Collected here are the net spin moments per atom of 9 crystals that contain aluminium, as obtained from LDA calculations in VASP. Derived from the formula alone, the mean atomic mass is not a calculated result.

| crystal | structure | mean atomic mass (u) | net moment per atom (μB) |
|---|---|---|---|
| AlInCo4 | P-6m2 | 62.9 | 0.517 |
| Al2Co3Ir3 | P-6m2 | 100.9 | 0.220 |
| VAlFeCo | F-43m | 48.2 | 0.196 |
| TaMnAlRu | F-43m | 91.0 | 0.193 |
| La2AlRuSe6 | P4/mmm | 88.0 | 0.135 |
| AlCo6Mo | P4/mmm | 59.6 | 0.048 |
| Al3CoNi2 | P4/mmm | 42.9 | 0.000 |
| Al4CoNi3 | Im-3m | 42.9 | 0.000 |
| V6AlSn | Pm-3 | 56.4 | 0.000 |

Where the net spin moment per atom is larger, the mean atomic mass is mostly higher too. AlInCo4 and TaMnAlRu run against this tendency: the net spin moment per atom of AlInCo4 is larger (0.517 μB against 0.193 μB), yet its mean atomic mass is lower (62.9 u against 91.0 u). Close in net spin moment per atom (0.196 μB and 0.193 μB), the crystals VAlFeCo and TaMnAlRu are far apart in mean atomic mass, at 48.2 u and 91.0 u.